# Crystals that contain lead: effective hole mass and minimum direct gap

The table contains 16 crystals that contain lead together with their effective hole mass and minimum direct gap, which were calculated with PBE in CP2K 2026.2. The atomic positions and cell shapes came from an earlier relaxation with PBEsol.

| crystal | structure | hole mass (mₑ) | minimum direct gap (eV) |
|---|---|---|---|
| Cs2SnPbI6 | P4/m | 0.1 | 0.74 |
| MgSnPbS3 | I4mm | 0.2 | 0.58 |
| CdPbSe2 | Pmn2_1 | 0.3 | 0.96 |
| Ti2SnPbO6 | Fm-3m | 0.4 | 1.24 |
| Zr2TiPb3O9 | Amm2 | 0.5 | 2.78 |
| CaZrTiPbO6 | Pmm2 | 0.5 | 3.01 |
| Zn5PbS6 | P3m1 | 0.6 | 1.08 |
| ZrAl2PbO6 | I-42m | 0.8 | 2.88 |
| NbPb2SbO6 | Amm2 | 0.9 | 2.14 |
| Ba3Nb2PbO9 | P6_3/mmc | 1.0 | 2.85 |
| HfPbBi2O6 | Pmm2 | 1.1 | 1.10 |
| SrSn2PbO6 | I-42m | 1.3 | 1.92 |
| Ca2ZrPbO6 | Fm-3m | 1.3 | 2.96 |
| Si2PbN4 | P2_1/m | 1.4 | 1.22 |
| SiGeSnPbO8 | Imm2 | 1.6 | 0.44 |
| WPbO5 | Pm | 1.9 | 1.10 |

No clear relation between effective hole mass and minimum direct gap could be seen in this table. Splitting the table into the 11 crystals that contain oxygen and the rest gave a mean effective hole mass of 1.0 mₑ for the first group and 0.5 mₑ for the second.